# Density of states near the Fermi level and formation energy of crystals of space group Cm

Listed are 9 crystals of space group Cm with their density of states near the Fermi level and formation energy, as calculated with PBEsol in VASP 6.6.1.

```
crystal,DOS within 0.2 eV of the Fermi level (states/eV per atom),formation energy (eV/atom)
Ga3SbAs2P2,0.08,-0.104
Al3GaSb3N,0.16,-0.101
Zn2CdTe2O,0.06,-0.556
SiSnC8,0.09,0.743
Nb3VN5,0.33,-1.219
Fe3CoNi3,1.00,0.008
TaW2Mo2,0.42,-0.094
Hf2CoNi3Si4,0.68,-0.821
Bi2Sb2P3Cl3,0.29,-0.064
```

Density of states near the Fermi level and formation energy are not clearly related in these crystals.